**Calculated mean nearest-neighbour distance, density of states near the Fermi level and Fermi velocity for crystals of two elements**

We calculated the mean nearest-neighbour distance, density of states near the Fermi level and Fermi velocity of 9 crystals of two elements with PBE, using CP2K. The results are collected in the table. Unlike the other columns, the mean atomic mass followed directly from the formula.

| crystal | structure | mean nearest-neighbour distance (Å) | mean atomic mass (u) | DOS within 0.2 eV of the Fermi level (states/eV per atom) | mean Fermi velocity (×10⁵ m/s) |
|---|---|---|---|---|---|
| ReW2 | Fmmm | 2.72 | 185 | 0.8 | 6.7 |
| W2Mo | CdI2 type | 2.74 | 155 | 0.5 | 7.9 |
| PtRu3 | R-3m | 2.68 | 125 | 1.1 | 5.0 |
| TiW | CsCl type | 2.75 | 116 | 1.7 | 4.4 |
| CuTe | zinc blende | 2.57 | 96 | 0.8 | 5.9 |
| TiIn | P4/mmm | 3.01 | 81 | 0.8 | 3.5 |
| IrO2 | fluorite | 2.14 | 75 | 0.5 | 4.6 |
| ZrSi | Cmmm | 2.75 | 60 | 0.5 | 4.4 |
| TiS | zinc blende | 2.37 | 40 | 1.3 | 2.6 |

The mean nearest-neighbour distance did not follow the mean atomic mass in any clear way here. Of the crystals in the table, TiIn had the largest mean nearest-neighbour distance (3.01 Å) and IrO2 the smallest mean nearest-neighbour distance (2.14 Å).